### Crystals that contain sulfur: effective electron mass and band gap

So what we're looking at is effective electron mass and band gap for 7 crystals that contain sulfur, all calculated with PBE+D3(BJ) in CP2K 2026.2. Before these calculations, the crystal structures had already been relaxed with PBE.

| crystal | electron mass (mₑ) | band gap (eV) |
|---|---|---|
| CdS (P6_3mc) | 0.12 | 1.073 |
| Ga2In2SeS3 (Pm) | 0.48 | 1.603 |
| Ga2Tl2SeS3 (Pm) | 0.37 | 1.012 |
| Mg2Cd4Se5S (P3m1) | 0.11 | 0.930 |
| Zn5TeSe2S2 (I-4m2) | 0.10 | 0.978 |
| Cd6SeS5 (P3m1) | 0.10 | 0.698 |
| RbAu3S2 (C2/m) | 0.38 | 1.337 |

For the effective electron mass, the 3 crystals that contain cadmium give a mean of 0.11 mₑ, and all the others a mean of 0.33 mₑ. So effective electron mass and band gap tend to rise together, and a larger effective electron mass generally means a larger band gap. Against the trend, Ga2Tl2SeS3 has a larger effective electron mass than CdS, 0.37 mₑ against 0.12 mₑ, and a band gap that is smaller, 1.012 eV against 1.073 eV.